### Table of volume per atom and density for crystals of space group Cm

For 16 crystals of space group Cm, the volume per atom and density given below were calculated with PET-OMAD-S using UPET 0.3.1. The mean atomic mass is given by the composition alone and requires no calculation of the crystal.

```
crystal       mean atomic mass (u)  volume per atom (Å³)  density (g/cm³)
Al3GaO6                       24.7                 9.757             4.20
Al2B4P3N3                     19.3                13.010             2.47
HfSiC2                        57.6                12.713             7.53
AlGa4SbAs4                    72.7                23.845             5.06
Al2Ga2SbAsP2                  56.5                22.812             4.11
Al7Ga2As6P3                   48.4                22.000             3.65
Bi2Sb2Te3S3                  114.0                28.810             6.57
GaIn3P4                       67.3                24.018             4.65
InBAs2                        68.9                20.368             5.61
ZnCd3TeSe2S                   90.0                27.115             5.51
Ti5Se3S                       56.5                17.146             5.47
Al3InAsP3                     45.5                22.141             3.41
In7As3P4                      82.3                26.570             5.14
AlIn5As2N4                    67.2                18.244             6.12
In2Sb2Te5Se                  119.0                29.617             6.67
Ga4AsN3                       49.5                13.829             5.94
```

- Of all entries, the largest volume per atom belongs to In2Sb2Te5Se (29.617 Å³) and the smallest volume per atom to Al3GaO6 (9.757 Å³).
- In most pairs of crystals, the one whose mean atomic mass is higher also has the larger volume per atom.
- Take HfSiC2 and Al3InAsP3. The mean atomic mass of HfSiC2 is higher, 57.6 u against 45.5 u, but its volume per atom, 12.713 Å³, is smaller than that of Al3InAsP3, 22.141 Å³.
- InBAs2 is a further exception when compared with Al2Ga2SbAsP2. Its mean atomic mass is higher, 68.9 u versus 56.5 u, but its volume per atom is smaller, 20.368 Å³ versus 22.812 Å³.
- The 3 crystals that contain tellurium have a mean volume per atom of 28.514 Å³. For the others, the mean is 18.958 Å³.